# A survey of work function, density of states near the Fermi level, surface energy and band gap in films with (100) faces

For 12 films with (100) faces we collect here the work function, density of states near the Fermi level, surface energy and band gap, obtained from calculations with r2SCAN+rVV10 in the unnamed plane-wave code.

```json
[
  {"crystal": "Ba2CuO3(100)", "crystal structure": "Immm", "film": "7.5 Å", "work function (eV)": 2.1, "DOS within 0.2 eV of the Fermi level (states/eV per atom)": 0.24, "surface energy (J/m²)": 1.2, "band gap (eV)": 0.0},
  {"crystal": "ZrTi5N6(100)", "crystal structure": "C2/m", "film": "19.2 Å", "work function (eV)": 2.9, "DOS within 0.2 eV of the Fermi level (states/eV per atom)": 0.43, "surface energy (J/m²)": 2.1, "band gap (eV)": 0.0},
  {"crystal": "TiSi(100)", "crystal structure": "Pnma", "film": "9.8 Å", "work function (eV)": 3.0, "DOS within 0.2 eV of the Fermi level (states/eV per atom)": 0.50, "surface energy (J/m²)": 2.7, "band gap (eV)": 0.0},
  {"crystal": "TaWMo(100)", "crystal structure": "I4mm", "film": "4.8 Å", "work function (eV)": 3.9, "DOS within 0.2 eV of the Fermi level (states/eV per atom)": 1.09, "surface energy (J/m²)": 4.1, "band gap (eV)": 0.0},
  {"crystal": "ThCoSi3(100)", "crystal structure": "I4mm", "film": "12.4 Å", "work function (eV)": 4.0, "DOS within 0.2 eV of the Fermi level (states/eV per atom)": 0.37, "surface energy (J/m²)": 1.6, "band gap (eV)": 0.0},
  {"crystal": "YRh2Ge2(100)", "crystal structure": "I4/mmm", "film": "8.2 Å", "work function (eV)": 4.3, "DOS within 0.2 eV of the Fermi level (states/eV per atom)": 0.54, "surface energy (J/m²)": 2.0, "band gap (eV)": 0.0},
  {"crystal": "ZrNi2Si2(100)", "crystal structure": "I4/mmm", "film": "5.6 Å", "work function (eV)": 4.6, "DOS within 0.2 eV of the Fermi level (states/eV per atom)": 0.73, "surface energy (J/m²)": 2.6, "band gap (eV)": 0.0},
  {"crystal": "V8N(100)", "crystal structure": "P4_2/mnm", "film": "4.3 Å", "work function (eV)": 4.7, "DOS within 0.2 eV of the Fermi level (states/eV per atom)": 1.50, "surface energy (J/m²)": 3.2, "band gap (eV)": 0.0},
  {"crystal": "GaNi7P2(100)", "crystal structure": "I4/mmm", "film": "5.4 Å", "work function (eV)": 4.7, "DOS within 0.2 eV of the Fermi level (states/eV per atom)": 0.57, "surface energy (J/m²)": 2.1, "band gap (eV)": 0.0},
  {"crystal": "CoAuSi2(100)", "crystal structure": "Pmn2_1", "film": "5.2 Å", "work function (eV)": 4.7, "DOS within 0.2 eV of the Fermi level (states/eV per atom)": 0.45, "surface energy (J/m²)": 1.7, "band gap (eV)": 0.0},
  {"crystal": "NiSi(100)", "crystal structure": "Pnma", "film": "10.2 Å", "work function (eV)": 5.0, "DOS within 0.2 eV of the Fermi level (states/eV per atom)": 0.37, "surface energy (J/m²)": 2.6, "band gap (eV)": 0.0},
  {"crystal": "IrO2(100)", "crystal structure": "rutile", "film": "11.3 Å", "work function (eV)": 6.2, "DOS within 0.2 eV of the Fermi level (states/eV per atom)": 0.70, "surface energy (J/m²)": 2.7, "band gap (eV)": 0.0}
]
```

As a rule, crystals with a higher density of states near the Fermi level also tend to have a higher surface energy, though the tendency is not strict. A counterexample is provided by YRh2Ge2(100) and NiSi(100). With a density of states near the Fermi level of 0.54 states/eV per atom, YRh2Ge2(100) lies above NiSi(100) at 0.37 states/eV per atom, but its surface energy, at 2.0 J/m², is lower than the 2.6 J/m² found for NiSi(100). Of the crystals in the table, TaWMo(100) has the highest surface energy, at 4.1 J/m², and Ba2CuO3(100) the lowest, at 1.2 J/m².